### Calculated elastic constant C11, density and transverse speed of sound for crystals that contain cobalt

Listed are 10 crystals that contain cobalt with their elastic constant C11, density and transverse speed of sound, as calculated in LAMMPS with EAM. Unlike the other columns, the mean atomic mass followed directly from the formula.

```
crystal          mean atomic mass (u)  C11 (GPa)  density (g/cm³)  transverse speed of sound (km/s)
CoCuPt2 (R3m)                   128.2      299.1           16.085                              1.92
Co5CuPt2 (P3m1)                  93.5      255.8           12.910                              2.00
Co2Ni2Ag (R-3m)                  68.6      227.8            9.186                              2.42
AlCo2Ag (P-6m2)                  63.2      199.4            7.471                              2.48
CoAg (P4/nmm)                    83.4      209.4            9.736                              2.17
CoCuAg (P3m1)                    76.8      199.2            9.311                              2.04
CoPdPt (P3m1)                   120.1      356.4           14.633                              2.19
Al5Co (P4/mmm)                   32.3      142.7            3.426                              3.13
FeCo3Pt2 (P3m1)                 103.8      268.3           13.792                              1.97
CoCu5 (P-3m1)                    62.8      230.8            8.905                              2.41
```

On the whole, a higher density went with a lower transverse speed of sound in this table. CoPdPt and Co5CuPt2 did not fit the tendency. CoPdPt had the higher density, 14.633 g/cm³ against 12.910 g/cm³, and still the higher transverse speed of sound, 2.19 km/s against 2.00 km/s. The transverse speed of sound ranged from 1.92 km/s for CoCuPt2 to 3.13 km/s for Al5Co. Averaged over the 4 crystals that contain platinum, the transverse speed of sound was 2.02 km/s. For the rest it was 2.44 km/s.